## Calculated ionisation energy and minimum direct gap of films that contain silicon

We calculated the ionisation energy and minimum direct gap of 10 films that contain silicon with HSE06@PBE in GPAW 26.7.0, and the table summarizes the results. We took the structures as relaxed with PBE and did not relax them again.

| crystal | crystal structure | film | ionisation energy (eV) | minimum direct gap (eV) |
|---|---|---|---|---|
| HfSiO4(110) | I4_1/amd | 4.7 Å | 9.11 | 5.68 |
| SnSiO4(010) | Cmmm | 9.8 Å | 8.33 | 2.96 |
| SiS2(110) | I-42d | 14.0 Å | 7.54 | 3.63 |
| ZrSiO4(100) | I-4m2 | 5.6 Å | 7.15 | 5.21 |
| Si2GeN4(010) | P2_1/m | 4.5 Å | 6.78 | 1.88 |
| ZnSiN2(11-20) | R3m | 6.2 Å | 6.63 | 2.75 |
| MgSiAs2(010) | Pna2_1 | 8.4 Å | 5.75 | 2.06 |
| SiGe(11-20) | P3m1 | 5.9 Å, H-capped | 5.14 | 2.11 |
| SiSn(10-10) | wurtzite | 7.4 Å, H-capped | 4.95 | 1.61 |
| Si3Sn(010) | Fmm2 | 9.7 Å, H-capped | 4.82 | 1.53 |

The ionisation energy is highest for HfSiO4(110) (9.11 eV) and lowest for Si3Sn(010) (4.82 eV). The minimum direct gap and the ionisation energy tend to go together in this table: a larger minimum direct gap usually comes with a higher ionisation energy. The trend does not hold for ZrSiO4(100) and SnSiO4(010). The minimum direct gap is 5.21 eV for ZrSiO4(100) and 2.96 eV for SnSiO4(010), while the ionisation energy is 7.15 eV and 8.33 eV respectively, so the ionisation energy of ZrSiO4(100) is lower. SiGe(11-20) is a further exception. Its minimum direct gap is larger than that of Si2GeN4(010) (2.11 eV against 1.88 eV), yet its ionisation energy is lower than that of Si2GeN4(010) (5.14 eV against 6.78 eV). Averaged over the 3 crystals that contain oxygen, the ionisation energy is 8.20 eV. For the remaining crystals the mean is 5.94 eV.